**Overview of the calculated minimum direct gaps of crystals of space group C2/m**

The table collects the calculated minimum direct gaps of 7 crystals of space group C2/m, obtained with LDA+U as implemented in SIESTA. The crystal structures had previously been relaxed with r2SCAN. It should be kept in mind that the mean atomic mass follows from the formula and is not a calculated result.

```
crystal,minimum direct gap (eV),mean atomic mass (u)
V2Zn2O7,2.5,31.3
TiGe3O8,2.1,32.8
SiGe3O8,2.1,31.2
HfGe3O8,1.8,43.7
Ge3SnO8,1.0,38.7
InCu7O4,0.8,52.0
CdCu2SnO4,0.6,52.8
```

The largest minimum direct gap in the table is found for V2Zn2O7 (2.5 eV), and the smallest minimum direct gap for CdCu2SnO4 (0.6 eV). Across the table, a larger minimum direct gap mostly coincides with a lower mean atomic mass. One deviation is seen for V2Zn2O7 compared with SiGe3O8: the minimum direct gap is larger for V2Zn2O7 (2.5 eV) than for SiGe3O8 (2.1 eV), whereas the mean atomic mass of V2Zn2O7 (31.3 u) is higher than that of SiGe3O8 (31.2 u).